**Calculated values of mean nearest-neighbour distance and surface energy for films that contain tin**

The mean nearest-neighbour distance and surface energy of 18 films that contain tin are listed in the table below. All values were calculated with PBEsol in GPAW.

```
crystal          crystal structure    film  mean nearest-neighbour distance (Å)  surface energy (J/m²)
SnC(001)                      Pnnm   3.5 Å                               1.7541                    0.7
SnO2(001)                   rutile   8.0 Å                               2.0028                    2.1
Ca2SnO4(010)                  Pbam  14.5 Å                               2.1321                    1.3
Si2Ge2SnC(010)                Imm2   5.8 Å                               2.2340                    1.0
CoPdSn2(10-10)               P-3m1  10.2 Å                               2.5526                    1.3
RhSn(001)                    P2_13   5.1 Å                               2.6288                    1.2
GeSnTeSe(010)                  R3m   4.2 Å                               2.6565                    0.3
CuAu3Sn4(100)                 C2/m   5.4 Å                               2.6578                    1.0
LiMgPdSn(110)                F-43m   4.5 Å                               2.6877                    0.9
Ge2Sn3Pb(010)                 Imm2  20.1 Å                               2.7063                    0.7
CdSnTeSe(11-20)                R3m   6.4 Å                               2.7162                    0.3
CuAu2Sn(110)                  P4mm   5.0 Å                               2.7163                    0.7
CuAuSn(001)                 I4/mmm   6.4 Å                               2.7184                    0.8
GaSn2Pb2(100)                 P2/c   6.1 Å                               2.8191                    0.4
Na2CdSnTe4(100)              I-42m  12.3 Å                               2.9258                    0.2
ScSn3(0001)               P6_3/mmc  11.3 Å                               3.0909                    0.5
In2Sn(010)                    C2/m   5.0 Å                               3.1402                    0.5
BaSn3(0001)               P6_3/mmc   5.4 Å                               3.1937                    0.5
```

An inverse relation between surface energy and mean nearest-neighbour distance is seen: the crystals with a higher surface energy mostly show a smaller mean nearest-neighbour distance. One deviation is seen for CuAuSn(001) compared with GeSnTeSe(010): the surface energy is higher for CuAuSn(001) (0.8 J/m²) than for GeSnTeSe(010) (0.3 J/m²), whereas the mean nearest-neighbour distance of CuAuSn(001) (2.7184 Å) is larger than that of GeSnTeSe(010) (2.6565 Å). Likewise, the surface energy of RhSn(001) is higher than that of SnC(001) (1.2 J/m² compared with 0.7 J/m²), whereas its mean nearest-neighbour distance is larger (2.6288 Å against 1.7541 Å). Averaged over the 3 crystals that contain tellurium, the surface energy is 0.3 J/m². For the other crystals, the average is 0.9 J/m².